The following table gives the formation energy and density of 14 crystals of two elements, as calculated in the unnamed code with PBEsol. The mean atomic mass in the table is not a result of the calculations. It follows directly from the formula.

```
crystal  structure  formation energy (eV/atom)  density (g/cm³)  mean atomic mass (u)
NbW           Cmme                       -0.04             13.9                   138
Mn2B        I4/mcm                       -0.50              7.9                    40
Nb3Si       P4_2/n                       -0.47              7.7                    77
AgSn          R-3m                        0.02              8.9                   113
VPt      CsCl type                       -0.20             14.0                   123
In2Cu    CdI2 type                        0.10              8.1                    98
Al2Cu    CdI2 type                       -0.10              4.5                    39
YAl3      P6_3/mmc                       -0.46              3.7                    42
Al5Fe3      P4/mmm                       -0.37              5.1                    38
SrN6          Fddd                       -0.27              2.8                    25
Pd3Ge       I4/mcm                       -0.48             11.2                    98
Ge3Sn         Cmmm                        0.16              6.6                    84
Al4Cu3        C2/m                       -0.10              5.2                    43
GaAs      wurtzite                       -0.31              5.3                    72
```

In most cases, a higher density goes together with a higher mean atomic mass. Comparing Mn2B with GaAs shows an exception. The density of Mn2B is higher (7.9 g/cm³ against 5.3 g/cm³), while its mean atomic mass is lower (40 u against 72 u). The lower density of GaAs comes from the space its atoms occupy. Its volume per atom is 22.6 Å³, compared with 8.5 Å³ for Mn2B, and this outweighs the heavier atoms of GaAs, because density is mean atomic mass divided by volume per atom. Of the crystals in the table, VPt has the highest density, at 14.0 g/cm³, and SrN6 has the lowest, at 2.8 g/cm³.